Here you will find calculated values of the distance to the site's neighbours and change in volume per atom for 14 carbon-doped crystals. The calculations were done with CHGNet 0.3.0 in the chgnet package.

| crystal | crystal structure | defect | mean distance to neighbours (Å) | change in volume (%) |
|---|---|---|---|---|
| Si | Cmcm | C-doped, cell of 36 atoms | 1.9797 | -3.89 |
| Ge | P6_3/mmc | C-doped, cell of 48 atoms | 2.0741 | -2.75 |
| ZnS | P6_3mc | C-doped, cell of 32 atoms | 2.0159 | -2.54 |
| AlGa2In3P6 | Cm | C-doped, cell of 36 atoms | 2.1606 | -2.09 |
| Fe5SiB2 | I4/mcm | C-doped, cell of 32 atoms | 2.0917 | -0.35 |
| B6PN5 | R3 | C-doped, cell of 48 atoms | 1.5823 | -0.12 |
| Li2MnN2 | P-3m1 | C-doped, cell of 45 atoms | 2.0262 | 0.25 |
| ZrHfTiN3 | Imm2 | C-doped, cell of 30 atoms | 2.2281 | 0.44 |
| AlGaIn2N4 | Pm | C-doped, cell of 32 atoms | 2.0881 | 0.60 |
| GaN | I-4m2 | C-doped, −2.4% biaxial strain in the (001) plane, cell of 32 atoms | 1.9455 | 0.62 |
| InN | wurtzite | C-doped, cell of 36 atoms | 2.2240 | 0.78 |
| ZnAl6SnN8 | Pm | C-doped, cell of 32 atoms | 1.9890 | 0.87 |
| Ge3N4 | P6_3/m | C-doped, cell of 42 atoms | 1.8748 | 0.97 |
| SiGeN2O | Cm | C-doped, cell of 30 atoms | 1.8230 | 1.04 |

Of all crystals in the table, C-doped ZrHfTiN3 has the largest distance to the site's neighbours (2.2281 Å) and C-doped B6PN5 the smallest (1.5823 Å). The distance to the site's neighbours does not follow the change in volume per atom in any clear way here. For the 3 crystals in the table that contain indium, the distance to the site's neighbours averages 2.1576 Å, while the remaining crystals average 1.9664 Å.